The table lists maximum shift of a host atom, gap between filled and empty levels and defect formation energy for 8 tellurium interstitials. All values were calculated with PBEsol in VASP.

```
crystal     crystal structure                             defect  max. shift of a host atom (Å)  gap between filled and empty levels (eV)  defect formation energy (eV)
NaSbTe2                  R-3m  Te interstitial, cell of 29 atoms                          1.135                                     0.577                           1.6
Hg2TeSe                   R3m  Te interstitial, cell of 29 atoms                          1.392                                     0.000                           1.2
Sn3Te2Se                P-3m1  Te interstitial, cell of 25 atoms                          0.812                                     0.000                           2.7
Cd6TeSe5                   R3  Te interstitial, cell of 25 atoms                          1.661                                     0.067                           1.9
SnPb4TeSe4                R3m  Te interstitial, cell of 31 atoms                          1.181                                     0.032                           2.3
Al2TeC                    R3m  Te interstitial, cell of 29 atoms                          1.847                                     0.056                           1.2
CdHg2Te2Se               P3m1  Te interstitial, cell of 25 atoms                          1.380                                     0.338                           1.2
ZnTe                   P6_3mc  Te interstitial, cell of 37 atoms                          1.325                                     0.432                           2.4
```

- Maximum shift of a host atom and defect formation energy tend to move in opposite directions. Where the maximum shift of a host atom is larger, the defect formation energy is mostly lower.
- Not every crystal fits. The Te interstitial in Cd6TeSe5 has a larger maximum shift of a host atom than the Te interstitial in CdHg2Te2Se (1.661 Å against 1.380 Å), but a higher defect formation energy (1.9 eV against 1.2 eV).
- Another case goes against the trend. Compare the Te interstitial in ZnTe with the Te interstitial in NaSbTe2. For maximum shift of a host atom, the Te interstitial in ZnTe leads with 1.325 Å, while the Te interstitial in NaSbTe2 has 1.135 Å. For defect formation energy, the order does not follow: the Te interstitial in ZnTe has 2.4 eV, the Te interstitial in NaSbTe2 has 1.6 eV, so the value for the Te interstitial in ZnTe is higher.

All defects here are neutral. Energies refer to atoms exchanged with the pure elements.